### Films with (100) faces compared by electron affinity, band gap and ionisation energy

Here we have 18 films with (100) faces, and for each one the electron affinity, band gap and ionisation energy were calculated with r2SCAN, using VASP. The crystal structures were relaxed beforehand with PBEsol, and these calculations start from those structures.

```
crystal             crystal structure                     film  electron affinity (eV)  band gap (eV)  ionisation energy (eV)
TeSe5(100)                         C2                    5.3 Å                    5.41            0.6                   5.971
AlGa4P5(100)                    I-4m2                    5.8 Å                    5.06            0.6                   5.666
Ta2FeO6(100)                 P4_2/mnm                    7.2 Å                    4.88            0.4                   5.287
Si3C(100)                      Pmn2_1                    6.7 Å                    4.63            0.2                   4.843
LaNbSi2O8(100)                  I-4m2                    6.9 Å                    4.60            2.9                   7.494
GaInTe5(100)                      I-4                   11.9 Å                    4.36            1.2                   5.563
NbGaO4(100)                      C2/m                   11.9 Å                    4.32            3.7                   8.028
Mg10Zn3Sn2O15(100)                  –  13 Å, Sn at the surface                    4.31            1.1                   5.408
AlGaInSb3(100)                   Imm2                   11.1 Å                    4.08            0.7                   4.780
In5SbAs4(100)                   I-4m2                    8.8 Å                    3.94            1.0                   4.941
AlIn4As5(100)                   I-4m2                    8.5 Å                    3.89            1.3                   5.200
Si5C(100)                       I-4m2          7.1 Å, H-capped                    3.89            0.3                   4.168
Al2GaAs3(100)                   I-4m2                    4.0 Å                    3.68            2.1                   5.756
SiGe(100)                       I-4m2          7.8 Å, H-capped                    3.37            1.4                   4.719
SnPb2S3(100)                     Immm                    8.3 Å                    3.30            1.3                   4.549
NaAlSi(100)                         –   8 Å, Al at the surface                    3.19            0.2                   3.376
Sc3Al2N5(100)                    C2/m                   13.2 Å                    2.87            1.2                   4.104
Sc3AlN4(100)                   I4/mmm                    8.8 Å                    2.83            0.9                   3.711
```

TeSe5(100) comes out with the largest electron affinity in the table, 5.41 eV, while Sc3AlN4(100) has the smallest, 2.83 eV. The electron affinity and the ionisation energy go the same way on the whole, in that the larger the one, the higher the other, as a rule rather than without fail. An exception is Si3C(100): its electron affinity is larger than that of Al2GaAs3(100) (4.63 eV against 3.68 eV), yet its ionisation energy is lower (4.843 eV against 5.756 eV).